The table lists the elastic constant C13, elastic constant C12 and density of 9 crystals of space group I-4 that contain oxygen, as calculated with PBEsol in GPAW.

| crystal | C13 (GPa) | C12 (GPa) | density (g/cm³) |
|---|---|---|---|
| AlAsO4 | 18 | -10.0 | 2.793 |
| AlPO4 | 14 | -23.9 | 2.163 |
| YTaSiGeO8 | 134 | 208.4 | 6.715 |
| AlNO4 | 43 | 11.7 | 2.661 |
| YTaSi2O8 | 148 | 187.7 | 6.336 |
| YTaGe2O8 | 136 | 172.6 | 7.120 |
| SiGeSn2O8 | 133 | 218.5 | 6.399 |
| AlSbO4 | 13 | -7.4 | 3.084 |
| BBiO4 | 24 | 8.1 | 5.748 |

In most cases, the crystals with a higher density are also those with a higher elastic constant C12. One exception concerns YTaGe2O8 and SiGeSn2O8. The density is higher for YTaGe2O8 (7.120 g/cm³) than for SiGeSn2O8 (6.399 g/cm³), while the elastic constant C12 of YTaGe2O8, at 172.6 GPa, is lower than that of SiGeSn2O8, at 218.5 GPa. Separating the 4 crystals that contain aluminium from the rest gives a mean density of 2.675 g/cm³ for the former and 6.464 g/cm³ for the latter.